**Band gaps of crystals that contain copper**

The band gaps given here for 17 crystals that contain copper were obtained by calculation, using LDA as implemented in GPAW. Structural relaxation was done beforehand with HSE06, and the values here were calculated on those structures. The column with the mean atomic mass is derived from the formula of each crystal rather than calculated. Measured band gaps are usually larger than those calculated with LDA. Calculations of this kind do not show whether all of these crystals can be made, and some of them exist only on paper.

\begin{tabular}{lrr}
\hline
crystal & mean atomic mass (u) & band gap (eV) \\
\hline
CaCu2GeSe2S2 (C2) & 57.73 & 0.82 \\
ZnCuAgSnSe4 (P1) & 83.92 & 0.00 \\
GaCuS2 (R-3m) & 49.35 & 0.99 \\
CdCu2SiTe4 (I-4) & 97.25 & 0.29 \\
InCuTe2 (I-42d) & 108.39 & 0.00 \\
Mg2ScCuS4 (I-42m) & 35.67 & 1.93 \\
CuInS2 (R-3m) & 60.62 & 0.74 \\
AlCuS2 (R-3m) & 38.66 & 2.01 \\
ScIn2Cu3O6 (C2/m) & 46.77 & 1.14 \\
GaCdCuS3 (Cm) & 56.98 & 0.19 \\
Ga2Cu2Te3S (Pc) & 85.17 & 0.00 \\
Cu2AgC3S3N3 (Cm) & 34.10 & 1.79 \\
Cu2GePbSe2S2 (C2) & 78.62 & 0.71 \\
Mg2ScCuS4 (Pmm2) & 35.67 & 0.69 \\
CdCu2SiTe4 (Ama2) & 97.25 & 0.17 \\
GaCuSe2 (I-42d) & 72.80 & 0.00 \\
ZnCuAgSnSe4 (I-4) & 83.92 & 0.00 \\
\hline
\end{tabular}

Crystals with a higher mean atomic mass mostly have a smaller band gap, though not in every case. CdCu2SiTe4 (I-4) and GaCuSe2 go against this tendency. The mean atomic mass of CdCu2SiTe4 (I-4) (97.25 u) is higher than that of GaCuSe2 (72.80 u), yet its band gap (0.29 eV) is larger than the band gap of GaCuSe2 (0.00 eV). GaCuS2 and Mg2ScCuS4 (Pmm2) also go against the tendency. Of the two, GaCuS2 has the higher mean atomic mass (49.35 u versus 35.67 u), and still its band gap is larger, with 0.99 eV for GaCuS2 against 0.69 eV for Mg2ScCuS4 (Pmm2). The 10 crystals that contain sulfur have a mean band gap of 0.99 eV, and the others one of 0.23 eV.